Elastic constant C44, formation energy and Young's modulus for a set of crystals that contain hafnium

For this part of the work we calculated the elastic constant C44, formation energy and Young's modulus of 19 crystals that contain hafnium, using PET-OMat-S as implemented in UPET 0.3.1, and the results are collected in the table below.

```
crystal       structure  C44 (GPa)  formation energy (eV/atom)  Young's modulus (GPa)
HfNb4C5            R-3m        188                      -0.631                    405
Zr2Hf2C3N          R-3m        171                      -1.215                    402
HfTi3CN3            R3m        170                      -1.564                    397
ZrHf2W3N6           P-6        157                      -1.081                    372
HfTi2N3          I4/mmm        116                      -1.783                    371
HfTaAlN3           P3m1        157                      -1.252                    319
HfMnP            P4/nmm        117                      -1.036                    295
Hf6AlSiC4         P-6m2        117                      -0.879                    283
ZrHf2N2             R3m         94                      -1.504                    268
HfRu          CsCl type         77                      -0.791                    253
HfTiSi            P-62m         97                      -0.724                    189
Hf2SiGeSe2        P-4m2         74                      -0.950                    167
HfMo2       cubic Laves         68                      -0.161                    164
HfTiRu4Si4       P4/mmm         42                      -0.612                    160
Hf6FeTeS            P-6         71                      -0.497                    139
HfZn2Ge          P4/mmm         45                      -0.311                    115
HfNbSi2            R-3m         96                      -0.403                    108
Hf6Ga2W           P-62m         69                      -0.193                    102
MgHfAs2           I-42d         17                      -0.490                     40
```

The highest elastic constant C44 in the table belongs to HfNb4C5 (188 GPa), and the lowest to MgHfAs2 (17 GPa). In most cases, the crystals whose Young's modulus is higher are also those whose elastic constant C44 is higher.

Against this trend, HfMo2 combines a higher Young's modulus than HfNbSi2 (164 GPa versus 108 GPa) with an elastic constant C44 that is lower (68 GPa versus 96 GPa). For the rest of the table the mean elastic constant C44 is 86 GPa, whereas for the 4 crystals that contain carbon it is 162 GPa. Not all of the crystals considered here are necessarily accessible in practice, as calculations of this kind cannot show that, and some exist only on paper.